## Effective hole mass and band gap for a set of crystals that contain lead

The effective hole mass and band gap given here for 9 crystals that contain lead are calculated values (r2SCAN, VASP 6.6.1). Unlike the other columns, the mean atomic mass was derived from the formula.

| crystal | hole mass (mₑ) | band gap (eV) | mean atomic mass (u) |
|---|---|---|---|
| BeHg2PbTe4 (R3m) | 0.24 | 0.339 | 141 |
| PbZrO3 (P4mm) | 0.61 | 2.552 | 69 |
| BaSnPbO4 (Cmc2_1) | 1.36 | 3.317 | 75 |
| HfSnPb2O6 (P4mm) | 0.69 | 2.915 | 81 |
| CdSnPbS3 (P3m1) | 0.47 | 0.660 | 89 |
| BeSn2Pb3Te6 (C2/m) | 0.23 | 0.314 | 136 |
| Cs2CdPbBrCl5 (Pmmm) | 0.28 | 1.659 | 84 |
| Cs3SnPb2I9 (P-3m1) | 0.12 | 1.258 | 138 |
| ZnPb2Te2Se (P3m1) | 0.65 | 0.701 | 136 |

With some exceptions, the crystals with a higher mean atomic mass are those with a smaller effective hole mass. An exception is ZnPb2Te2Se: its mean atomic mass is higher than that of Cs2CdPbBrCl5 (136 u against 84 u), yet its effective hole mass is larger (0.65 mₑ against 0.28 mₑ). With 1.36 mₑ, the effective hole mass of BaSnPbO4 is the largest in the set. With 0.12 mₑ, that of Cs3SnPb2I9 is the smallest.